Each row of the table is one of 8 crystals of space group C222, and the columns give the lattice parameter b, net spin moment per atom and lattice parameter c. These values were obtained by calculation with r2SCAN in VASP.

| crystal | b (Å) | net moment per atom (μB) | c (Å) |
|---|---|---|---|
| Ti3VO8 | 9.42 | 0.08 | 5.371 |
| Ti2TaNbO8 | 9.77 | 0.13 | 5.532 |
| Hf2CoNi3Si4 | 9.58 | 0.14 | 5.270 |
| Zr2CoNi3Si4 | 9.62 | 0.14 | 5.311 |
| HfTa2VO8 | 10.02 | 0.23 | 5.596 |
| Ti2NbMoO8 | 9.79 | 0.25 | 5.497 |
| TaNbV2O8 | 9.67 | 0.33 | 5.497 |
| HfVMo2O8 | 10.06 | 0.42 | 5.506 |

As a rough rule, crystals with a larger lattice parameter b also tend to have a larger net spin moment per atom. Not every pair follows this rule. HfTa2VO8 has a larger lattice parameter b than TaNbV2O8 (10.02 Å against 9.67 Å), yet its net spin moment per atom is smaller: 0.23 μB against 0.33 μB.